The table below holds the distance to the site's neighbours and change in volume per atom for 11 point defects in crystals that contain tellurium. All values are computed with rev-vdW-DF2 in VASP 6.6.1.

| crystal | crystal structure | defect | mean distance to neighbours (Å) | change in volume (%) |
|---|---|---|---|---|
| PtGeSb2Te5 | P3m1 | 25% Sn | 3.13 | 0.5 |
| MoTeSe | P-6m2 | 12.5% As, +1% biaxial strain in the (0001) plane | 2.53 | -1.4 |
| WSnTe4 | P-6m2 | 6.25% Sb | 2.76 | -1.0 |
| GeBi3SbTe7 | P3m1 | 14.3% As | 2.88 | -5.2 |
| Mo4Te3Se4S | P3m1 | Sc-doped, cell of 36 atoms | 2.74 | 1.2 |
| SnSb2Te4 | R-3m | As-doped, cell of 28 atoms | 2.99 | -2.5 |
| Ge4SnTe5 | R3m | 20% I | 3.32 | 0.9 |
| PtTe | R-3m | Sb-doped, cell of 28 atoms | 2.62 | -0.4 |
| W4Te5S3 | Cm | 20% Sb | 2.80 | -0.3 |
| NbWTe2Se2 | P-6m2 | 11.1% Ta | 2.77 | 0.2 |
| MoTe2 | R3m | 14.3% Fe | 2.61 | -0.4 |

In this table I see no clear relation between the distance to the site's neighbours and the change in volume per atom. Of all the crystals here, Sc-doped Mo4Te3Se4S has the largest change in volume per atom (1.2 %) and GeBi3SbTe7 with 14.3% As the smallest change in volume per atom (-5.2 %). The mean change in volume per atom comes to -2.4 % over the 3 crystals that contain antimony, and to -0.1 % over all others.